The table below lists the minimum direct gap, lattice parameter a and formation energy of 7 crystals of space group R-3m that contain nitrogen, calculated with LAK in VASP.

| crystal | minimum direct gap (eV) | a (Å) | formation energy (eV/atom) |
|---|---|---|---|
| Y6ScInN8 | 1.475 | 3.45 | −1.666 |
| ZrHgN2 | 1.000 | 3.39 | −0.326 |
| ZrCdN2 | 2.655 | 3.35 | −0.902 |
| GaIn3N4 | 0.944 | 3.25 | 0.036 |
| AlIn3N4 | 1.480 | 3.21 | −0.186 |
| TaCuN2 | 1.152 | 3.17 | −0.778 |
| In3BN4 | 0.862 | 3.15 | 0.609 |

Formation energy and lattice parameter a run roughly against each other: the crystals with a higher formation energy mostly have a smaller lattice parameter a. An exception is found for GaIn3N4 and TaCuN2: GaIn3N4 has the higher formation energy of the two (0.036 eV/atom against −0.778 eV/atom), yet its lattice parameter a is larger (3.25 Å against 3.17 Å). The smallest lattice parameter a is obtained for In3BN4 (3.15 Å) and the largest lattice parameter a for Y6ScInN8 (3.45 Å).